## Calculated Poisson's ratio, transverse speed of sound and maximum zone-centre phonon frequency without LO shift for crystals of space group Cmmm

The table below lists the Poisson's ratio, transverse speed of sound and maximum zone-centre phonon frequency without LO shift of 14 crystals of space group Cmmm, all calculated with MEAM in LAMMPS 22 Jul 2025.

| crystal | Poisson's ratio | transverse speed of sound (km/s) | max. phonon at Γ, no LO shift (cm⁻¹) |
|---|---|---|---|
| MnFe2Co3 | 0.3467 | 2.9 | 310 |
| Ni3Pd | 0.3182 | 2.8 | 291 |
| Cu5Pt | 0.3592 | 2.0 | 209 |
| MnCo3 | 0.3717 | 2.5 | 261 |
| Fe7Co | 0.3061 | 3.2 | 298 |
| CoNi3 | 0.2987 | 3.3 | 316 |
| MnFe2Ni9 | 0.3001 | 3.1 | 306 |
| MnCo2Ni5 | 0.3092 | 3.1 | 308 |
| Cr5Ni | 0.2466 | 3.9 | 281 |
| CoCu3 | 0.3395 | 2.6 | 232 |
| FeCoNi2 | 0.3149 | 3.1 | 310 |
| Cr5Co | 0.3177 | 3.2 | 258 |
| MnFe3 | 0.2973 | 3.1 | 272 |
| MnFe2Ni5 | 0.3263 | 2.9 | 288 |

No crystal in the table exceeds MnCo3 in Poisson's ratio, which reaches 0.3717 there, and none falls below Cr5Ni, at 0.2466. On the whole, crystals with a higher transverse speed of sound have a lower Poisson's ratio, though there are exceptions. Fe7Co does not fit this tendency: its transverse speed of sound is higher than that of MnFe3 (3.2 km/s against 3.1 km/s), yet its Poisson's ratio is higher (0.3061 against 0.2973). Another case runs against the tendency. Cr5Co has a higher transverse speed of sound than MnFe2Ni9, 3.2 km/s compared with 3.1 km/s, but its Poisson's ratio of 0.3177 is higher than the 0.3001 found for MnFe2Ni9. The mean Poisson's ratio is 0.3020 for the 7 crystals that contain nickel and 0.3340 for all the others.